For 13 crystals that contain cadmium, the effective hole mass and band gap given here were calculated with SCAN, using VASP. Unlike the other columns, the mean atomic mass is obtained from the formula alone and not from the calculations.

| crystal | structure | mean atomic mass (u) | hole mass (mₑ) | band gap (eV) |
|---|---|---|---|---|
| Mg2BeCd2HgSe6 | Pm | 79.74 | 0.36 | 1.5 |
| Cd4Te3Se | P3m1 | 113.93 | 0.21 | 0.7 |
| CsLuCdSe3 | Cmcm | 109.53 | 0.51 | 2.6 |
| Cd4TeSe2S | Pm | 95.91 | 0.24 | 0.6 |
| Y2CdS4 | spinel | 59.78 | 0.56 | 1.5 |
| Ga2CdS4 | spinel | 54.30 | 0.69 | 1.9 |
| CdS | wurtzite | 72.23 | 0.39 | 1.6 |
| MgCdGe2As4 | I-4 | 72.71 | 0.12 | 0.6 |
| CdSe | zinc blende | 95.69 | 0.21 | 0.9 |
| MgCd2Te3 | Imm2 | 105.32 | 0.28 | 1.6 |
| MgCd2S3 | Imm2 | 57.55 | 0.51 | 2.2 |
| MgCd2Se3 | Imm2 | 81.01 | 0.38 | 1.6 |
| MgZn2CdO4 | Pm | 41.43 | 0.64 | 1.2 |

The effective hole mass ranges from 0.12 mₑ for MgCdGe2As4 to 0.69 mₑ for Ga2CdS4. The band gap and the effective hole mass tend to increase together: where the band gap is larger, the effective hole mass is mostly larger too. The tendency does not hold for CdS and MgZn2CdO4. With a band gap of 1.6 eV, CdS exceeds MgZn2CdO4 (1.2 eV) in this respect, but its effective hole mass of 0.39 mₑ is smaller than that of MgZn2CdO4, which is 0.64 mₑ. In the series MgCd2S3 0.51 mₑ, MgCd2Se3 0.38 mₑ, MgCd2Te3 0.28 mₑ, in which one element is replaced by the next member of its group, the effective hole mass decreases at every step. The calculations do not show that every one of these crystals can be produced, and a number of them are purely hypothetical.